# Computed values for crystals of space group Fmmm: mean nearest-neighbour distance, formation energy and density

Calculations with PBE, performed in the unnamed code, provide the mean nearest-neighbour distance, formation energy and density of 10 crystals of space group Fmmm, which are shown in the table.

```
crystal      mean nearest-neighbour distance (Å)  formation energy (eV/atom)  density (g/cm³)
In2Cd3Ag3                                  3.074                       0.008              8.8
ZrNb2                                      2.808                       0.073              7.8
Rb2P3                                      2.722                      -0.468              2.6
CoNi3Au2Sn2                                2.700                      -0.036             12.1
MnFe4Co6Ni5                                2.473                      -0.008              8.6
Ba2Hf2S3O3                                 2.439                      -2.504              6.5
ScAlIn2N4                                  2.188                      -0.470              6.4
SrLi2PbN2                                  2.170                      -0.153              5.2
Cd3FeO4                                    2.019                      -0.883              6.3
CdFe3O4                                    1.962                      -0.878              5.7
```

Crystals with a larger mean nearest-neighbour distance tend to have a higher formation energy as well, although the relation is not strict. The comparison of Rb2P3 with MnFe4Co6Ni5 runs against this pattern. Although Rb2P3 has a larger mean nearest-neighbour distance (2.722 Å versus 2.473 Å), its formation energy of -0.468 eV/atom is lower than that of MnFe4Co6Ni5 (-0.008 eV/atom). It should be kept in mind that such calculations do not establish whether each of these crystals can be synthesized. Some are known only as theoretical structures.